Crystals that contain titanium: mean nearest-neighbour distance and formation energy

For 11 crystals that contain titanium, we calculated the mean nearest-neighbour distance and formation energy with PET-OMat-S as implemented in UPET 0.3.1.

| crystal | structure | mean nearest-neighbour distance (Å) | formation energy (eV/atom) |
|---|---|---|---|
| Zr2HfTiN4 | C2/m | 2.2229 | -1.79 |
| ZrTi2N3 | Cmcm | 2.1365 | -1.74 |
| Ti3TlN | Pm-3m | 2.2817 | -0.79 |
| HfTiSiGe | Pm | 2.5848 | -0.67 |
| Ti12Si4BC | P-62m | 2.4813 | -0.63 |
| Ti2TaRuSi4 | Pmmm | 2.5275 | -0.39 |
| Ti2Co3Ni | Amm2 | 2.4783 | -0.28 |
| TiTa2Co9 | P4/mmm | 2.5428 | -0.25 |
| TiTa3Co8 | P-4m2 | 2.4937 | -0.25 |
| TiVCo4Sn2 | P4/nmm | 2.6103 | -0.24 |
| TiW4 | C2/m | 2.7332 | -0.07 |

Across the table, the formation energy spans from -1.79 eV/atom for Zr2HfTiN4 up to -0.07 eV/atom for TiW4. There is a tendency for the formation energy to be higher where the mean nearest-neighbour distance is larger.

A departure from this pattern appears for HfTiSiGe and Ti2Co3Ni. The mean nearest-neighbour distance is larger for HfTiSiGe (2.5848 Å) than for Ti2Co3Ni (2.4783 Å), yet the formation energy is lower for HfTiSiGe (-0.67 eV/atom) than for Ti2Co3Ni (-0.28 eV/atom). A mean formation energy of -1.44 eV/atom is found for the 3 crystals that contain nitrogen, while the other crystals average -0.35 eV/atom.

The calculations say nothing about whether each of these crystals can be made. Several exist only on paper.